## A computational survey of density, shear modulus and elastic constant C33 in crystals of three elements

The density, shear modulus and elastic constant C33 of 13 crystals of three elements were determined by PBE calculations in VASP 6.6.1 and are presented below.

```
crystal            density (g/cm³)  shear modulus (GPa)  C33 (GPa)
Hf2TaC3 (I4/mmm)            13.190                  206     590.97
MgOsO3 (R-3c)                8.134                   62     181.77
Al2NiRu (P4/mmm)             6.877                  101     312.02
Al2CuRh (P4/mmm)             6.792                   65     185.09
HgCdTe2 (R3m)                6.451                   13      58.83
CaPbTe2 (P4/mmm)             6.095                   22      94.66
In5As2P3 (I-4m2)             4.900                   28      79.13
NaNbO3 (P4/mbm)              4.460                  103     417.72
CsRbF2 (P4/mmm)              4.043                   11      43.88
Al4Sb3As (P-4m2)             3.994                   31      80.95
NaAgS (I4/mmm)               3.170                    5      47.01
Na4BrCl3 (I4/mmm)            2.397                   14      46.89
ScAsO4 (I-4)                 2.203                    8      30.30
```

Crystals with a higher elastic constant C33 tend to have a higher shear modulus. This tendency is not without exceptions. Although NaAgS has the higher elastic constant C33 (47.01 GPa against 43.88 GPa for CsRbF2), its shear modulus of 5 GPa is lower than that of CsRbF2, 11 GPa. The elastic constant C33 ranges from 30.30 GPa for ScAsO4 to 590.97 GPa for Hf2TaC3.